## Films with (001) faces: ionisation energy, band gap and electron affinity

For 15 films with (001) faces, ionisation energy, band gap and electron affinity were computed with CP2K 2026.2 at the PBEsol level and are collected below. All structures had previously been relaxed at the r2SCAN level.

```
crystal,crystal structure,film,ionisation energy (eV),band gap (eV),electron affinity (eV)
Li4PH(001),I4_1/a,9.0 Å,3.4,1.453,1.95
SiGe2(001),C2/c,"16.2 Å, H-capped",4.0,0.705,3.31
BaO2(001),I4/mmm,16.9 Å,4.4,2.137,2.26
OsS2(001),Pa-3,5.6 Å,4.7,0.656,4.07
BaTeO3(001),P2_1/m,13.5 Å,5.0,2.570,2.48
HfO2(001),P4_2/mnm,8.0 Å,5.2,3.323,1.90
Si3Ge2(001),C2/m,"5.4 Å, H-capped",5.3,2.172,3.12
MgHf2O5(001),Cmcm,5.2 Å,5.5,3.280,2.20
SrZrO3(001),Pnma,11.5 Å,5.8,3.764,2.01
ScNbO4(001),P2/c,7.6 Å,6.6,2.741,3.87
SiO2(001),C2/c,13.7 Å,6.8,1.992,4.81
NbAlO4(001),C2/m,12.3 Å,6.9,3.219,3.69
Hf2N2O(001),C2/c,7.2 Å,7.1,3.067,4.06
BiPO4(001),Cmcm,10.8 Å,7.2,3.941,3.23
YNbO4(001),P2/c,5.3 Å,7.4,4.059,3.34
```

Band gaps range from 0.656 eV for OsS2(001) to 4.059 eV for YNbO4(001). Crystals with a higher ionisation energy tend to have a larger band gap as well. An exception is SiO2(001), whose ionisation energy of 6.8 eV exceeds that of HfO2(001) (5.2 eV), yet whose band gap (1.992 eV) is smaller than that of HfO2(001) (3.323 eV). On average, band gap is 3.099 eV for the 11 crystals that contain oxygen and 1.247 eV for the rest.